Crystals of the CsCl type: elastic constant C11, longitudinal speed of sound, Debye temperature and density of states near the Fermi level

The numbers below are calculated, not measured. They give elastic constant C11, longitudinal speed of sound, Debye temperature and density of states near the Fermi level for 11 crystals of the CsCl type, from LDA runs in GPAW.

| crystal | C11 (GPa) | longitudinal speed of sound (km/s) | elastic Debye temperature (K) | DOS within 0.2 eV of the Fermi level (states/eV per atom) |
|---|---|---|---|---|
| NiGe | 194.8 | 4.637 | 202 | 0.47 |
| InPd | 171.1 | 4.212 | 233 | 0.34 |
| CaCd | 56.6 | 3.794 | 241 | 0.62 |
| LuZn | 115.5 | 3.668 | 250 | 0.91 |
| ScAg | 129.6 | 4.678 | 287 | 0.86 |
| TaMo | 429.9 | 5.148 | 339 | 0.55 |
| HfRu | 415.7 | 5.044 | 355 | 0.23 |
| ZrRu | 365.8 | 5.752 | 386 | 0.31 |
| ScZn | 125.6 | 5.439 | 390 | 0.99 |
| TiOs | 516.6 | 5.807 | 442 | 0.21 |
| AlRu | 355.7 | 6.885 | 538 | 0.77 |

- For density of states near the Fermi level, ScZn is at the top with 0.99 states/eV per atom. TiOs is at the bottom with 0.21 states/eV per atom.
- Density of states near the Fermi level and elastic constant C11 tend to go opposite ways. Where the density of states near the Fermi level is higher, the elastic constant C11 is usually lower.
- It doesn't hold for every pair. ScAg has a density of states near the Fermi level of 0.86 states/eV per atom and CaCd one of 0.62 states/eV per atom. Still, the elastic constant C11 of ScAg (129.6 GPa) is higher than that of CaCd (56.6 GPa).